Calculated density of states near the Fermi level and work function for films that contain gold

What follows is a table of 9 films that contain gold, each given with its density of states near the Fermi level and work function. None of these figures was measured: they come from calculations with PBE, carried out in Quantum ESPRESSO. Relaxation of the crystal structures preceded these calculations and was carried out with PBEsol.

| crystal | crystal structure | film | DOS within 0.2 eV of the Fermi level (states/eV per atom) | work function (eV) |
|---|---|---|---|---|
| MgAu(110) | CsCl type | 11.5 Å | 0.348 | 4.1 |
| AuGe2(311) | fluorite | 9.3 Å | 0.334 | 4.4 |
| CuAuSn(001) | – | 13 Å, Sn at the surface | 0.408 | 4.5 |
| AlAuHg(001) | – | 9 Å, Hg at the surface | 0.383 | 4.5 |
| Al2Au5(311) | – | 9 Å, Al at the surface | 0.370 | 4.6 |
| AgAu(11-20) | – | 9 Å, Ag at the surface | 0.340 | 4.6 |
| Cu3Au(111) | Cu3Au type | 8.6 Å | 0.303 | 4.9 |
| Cu3Au3Si2(100) | – | 7 Å, Au at the surface | 0.349 | 5.1 |
| AuPt(11-20) | WC type | 4.2 Å | 1.206 | 5.2 |

The largest work function in the table belongs to AuPt(11-20) (5.2 eV), the smallest to MgAu(110) (4.1 eV). The density of states near the Fermi level does not appear to follow the work function in any recognisable way here.